**Effective electron mass and band gap across crystals that contain zirconium**

Here are 12 crystals that contain zirconium. We calculated their effective electron mass and band gap with PBEsol, using VASP 6.6.1. One thing to know: the crystal structures came from an earlier relaxation with PBE. Everything is calculated except the mean atomic mass. That one you read off the formula.

```
crystal             electron mass (mₑ)  band gap (eV)  mean atomic mass (u)
MgZr2O5 (Cmcm)                    1.50          4.272                 35.84
La2Zr2O7 (Fd-3m)                  0.96          3.898                 52.02
ZrHfO4 (Pmmn)                     0.91          4.129                 55.62
ZrHfO4 (I4_1/a)                   0.82          4.219                 55.62
Zr2GeO6 (C222)                    0.71          4.493                 39.01
ZrTi3O8 (C222)                    0.66          2.174                 30.23
LiZr2AlO6 (Pmm2)                  0.54          2.150                 31.24
Ca3Zr2O7 (I4/mmm)                 0.53          3.007                 34.56
Ca2ZrHfO6 (P4/mmm)                0.51          3.352                 44.59
LiZr2BiO6 (P4/mmm)                0.44          1.740                 49.44
Sr2ZrPbO6 (P4/mbm)                0.32          1.147                 56.97
Ba3ZrSn2O9 (P-3m1)                0.31          2.359                 58.98
```

- Put the band gap next to the effective electron mass. Mostly, when one goes up, so does the other.
- But look at Zr2GeO6 and La2Zr2O7. Zr2GeO6 has the larger band gap, 4.493 eV against 3.898 eV. Yet its effective electron mass is smaller: 0.71 mₑ against 0.96 mₑ.
- One more case is Ca2ZrHfO6 against ZrTi3O8. The band gap goes 3.352 eV for Ca2ZrHfO6 and 2.174 eV for ZrTi3O8. The effective electron mass goes 0.51 mₑ for Ca2ZrHfO6 and 0.66 mₑ for ZrTi3O8. So Ca2ZrHfO6 has the larger band gap, but its effective electron mass is smaller.

These results say nothing about whether the crystals can be made. Some of them have only been proposed on paper.